## Calculated band gap, bulk modulus and volume per atom of crystals that contain beryllium

The table lists band gap, bulk modulus and volume per atom for 20 crystals that contain beryllium, calculated with PBE in VASP 6.6.1. The densities are probably slightly too low, as PBE usually gives volumes slightly larger than measured.

```
crystal                band gap (eV)  bulk modulus (GPa)  volume per atom (Å³)
TiBeCo2 (Heusler)               0.00               191.4                 10.87
BeNi (CsCl type)                0.00               182.2                  8.91
MgBe3O4 (Cm)                    5.49               170.5                  8.28
Be2AlNi3 (P-3m1)                0.00               169.0                 10.10
ZnBe3O4 (Amm2)                  3.54               167.3                  8.65
BeAl2Ni3 (P-3m1)                0.00               162.7                 11.17
Be12Pt (I4/mmm)                 0.00               133.9                  8.45
ZnBe5 (P6/mmm)                  0.00               107.8                  9.37
ZnBeS2 (P-4m2)                  3.18                80.5                 17.19
ZnBeS2 (P3m1)                   3.11                78.4                 17.29
BeSiAs2 (I-42d)                 1.05                76.7                 19.36
BeCdSn2P4 (I-4)                 0.73                65.0                 22.97
BeHgS2 (R3m)                    0.82                62.9                 20.08
ZnBe3Te3S (R3m)                 1.74                58.9                 22.06
BeCd2HgS4 (Pm)                  1.00                58.2                 22.83
ZnBe2CdTeSe3 (Pmm2)             0.96                57.0                 22.98
BeTe (zinc blende)              2.02                56.5                 22.76
NaBeAs (half-Heusler)           1.62                56.3                 16.70
Be2Cd2TeS3 (P3m1)               0.00                55.3                 22.07
MgBeSe2 (P6_3mc)                2.60                55.2                 21.95
```

Broadly, a crystal with a larger volume per atom has a lower bulk modulus. Compared with NaBeAs, BeCdSn2P4 has a larger volume per atom (22.97 Å³, 16.70 Å³) and still a higher bulk modulus (65.0 GPa, 56.3 GPa).

Of all entries, TiBeCo2 has the highest bulk modulus, at 191.4 GPa, and MgBeSe2 the lowest, at 55.2 GPa. Averaged over the 3 crystals that contain nickel, the bulk modulus is 171.3 GPa. For the rest it is 90.1 GPa.